Calculations with LAK, performed in VASP, provide the gap between filled and empty levels and maximum atomic spin moment of the 16 point defects in crystals that contain oxygen shown below. Before these calculations, all structures had been relaxed using PBEsol.

<table>
<tr><th>crystal</th><th>crystal structure</th><th>defect</th><th>gap between filled and empty levels (eV)</th><th>max. spin moment of an atom (μB)</th></tr>
<tr><td>Al3GaO6</td><td>R3</td><td>Sn-doped, cell of 40 atoms</td><td>0.472</td><td>0.35</td></tr>
<tr><td>MgZnGeO4</td><td>Imma</td><td>Ge vacancy, cell of 27 atoms</td><td>0.000</td><td>0.42</td></tr>
<tr><td>WO3</td><td>ReO3 type</td><td>O interstitial, cell of 33 atoms</td><td>0.000</td><td>1.60</td></tr>
<tr><td>AlRhO3</td><td>P6_3/mmc</td><td>5.56% N</td><td>0.340</td><td>0.21</td></tr>
<tr><td>YVO4</td><td>I4_1/amd</td><td>V-on-Y antisite, cell of 36 atoms</td><td>1.738</td><td>1.85</td></tr>
<tr><td>YCuO2</td><td>R-3m</td><td>Pb-doped, cell of 28 atoms</td><td>0.000</td><td>0.44</td></tr>
<tr><td>HfO2</td><td>P4_2/mnm</td><td>Hf vacancy, cell of 23 atoms</td><td>0.000</td><td>0.65</td></tr>
<tr><td>SiO2</td><td>P4_2/mnm</td><td>P-doped, cell of 24 atoms</td><td>1.973</td><td>0.44</td></tr>
<tr><td>NiO</td><td>R-3m</td><td>H interstitial, cell of 29 atoms</td><td>0.129</td><td>1.58</td></tr>
<tr><td>ScAl2InO6</td><td>R3</td><td>In vacancy, cell of 39 atoms</td><td>0.019</td><td>0.54</td></tr>
<tr><td>SiGeN2O</td><td>P2_1</td><td>25% B</td><td>0.000</td><td>0.29</td></tr>
<tr><td>HfTi3O8</td><td>Cmmm</td><td>12.5% N</td><td>1.055</td><td>0.56</td></tr>
<tr><td>Si3GeO8</td><td>C2</td><td>Si vacancy (site 2 of 2), cell of 23 atoms</td><td>1.483</td><td>0.87</td></tr>
<tr><td>ZnCdW2O8</td><td>P2</td><td>W vacancy (6-fold site), cell of 23 atoms</td><td>0.000</td><td>1.08</td></tr>
<tr><td>GaInCdO4</td><td>R3m</td><td>In vacancy, cell of 27 atoms</td><td>0.000</td><td>0.47</td></tr>
<tr><td>MnO</td><td>R-3m</td><td>O vacancy, cell of 27 atoms</td><td>1.521</td><td>4.46</td></tr>
</table>

A mean gap between filled and empty levels of 1.152 eV is found for the 3 crystals that contain silicon, against 0.406 eV for all others in the table. For the crystals listed, the maximum atomic spin moment varies without any clear dependence on the gap between filled and empty levels.